Crystals of space group P4/mmm compared by basal-plane Drude plasma energy and formation energy

Using r2SCAN in the unnamed code, we computed the basal-plane Drude plasma energy and formation energy of 9 crystals of space group P4/mmm. The table summarizes what came out. The mean atomic mass follows from the formula, so it does not depend on the method used.

<table>
<tr><th>crystal</th><th>basal-plane Drude plasma energy (eV)</th><th>formation energy (eV/atom)</th><th>mean atomic mass (u)</th></tr>
<tr><td>In4AuPd</td><td>7.65</td><td>−0.399</td><td>127.11</td></tr>
<tr><td>NbAu3</td><td>6.99</td><td>−0.129</td><td>170.95</td></tr>
<tr><td>TiAl2Ru3</td><td>6.28</td><td>−0.791</td><td>67.51</td></tr>
<tr><td>TaAl2Rh</td><td>5.85</td><td>−0.513</td><td>84.46</td></tr>
<tr><td>NbCo2Ru</td><td>5.12</td><td>−0.043</td><td>77.96</td></tr>
<tr><td>La2CuPd</td><td>4.91</td><td>−0.440</td><td>111.95</td></tr>
<tr><td>Co2RuMo</td><td>4.75</td><td>0.134</td><td>78.72</td></tr>
<tr><td>Ti3Cu2W</td><td>4.55</td><td>−0.040</td><td>75.76</td></tr>
<tr><td>MgZr2Ti</td><td>3.71</td><td>−0.004</td><td>63.66</td></tr>
</table>

Of the crystals listed, In4AuPd has the highest basal-plane Drude plasma energy (7.65 eV) and MgZr2Ti has the lowest basal-plane Drude plasma energy (3.71 eV). Sorting by basal-plane Drude plasma energy and by formation energy gives broadly opposite orders, since crystals with a higher basal-plane Drude plasma energy tend to have a lower formation energy. In4AuPd and TiAl2Ru3 go against this tendency. The basal-plane Drude plasma energy of In4AuPd (7.65 eV) is higher than that of TiAl2Ru3 (6.28 eV), yet its formation energy (−0.399 eV/atom) is higher than the formation energy of TiAl2Ru3 (−0.791 eV/atom).